**A computational survey of volume per atom and density in crystals of two elements**

For 8 crystals of two elements, the volume per atom and density given below were computed with Quantum ESPRESSO at the PBEsol level. The mean atomic mass is not a computed quantity but follows directly from the chemical formula.

```
crystal,structure,volume per atom (Å³),mean atomic mass (u),density (g/cm³)
PtIr,P-6m2,14.6,193.65,22.0
BiO2,fluorite,13.5,80.33,9.9
TiB2,I4_1/amd,8.3,23.16,4.6
Ta3Si,Pm-3n,16.3,142.73,14.6
OsSb2,Pnnm,21.3,144.58,11.3
ZrSe2,fluorite,22.9,83.06,6.0
AuPt,P4/nmm,15.9,196.03,20.4
InMo,CsCl type,17.4,105.38,10.1
```

With some exceptions, the crystals with a higher mean atomic mass also show a higher density. This tendency is not without exceptions. Although OsSb2 has the higher mean atomic mass (144.58 u against 142.73 u for Ta3Si), its density of 11.3 g/cm³ is lower than that of Ta3Si, 14.6 g/cm³. For OsSb2 the volume per atom is 21.3 Å³, whereas for Ta3Si it is 16.3 Å³. This difference outweighs the heavier atoms of OsSb2, which is consequently the less dense crystal.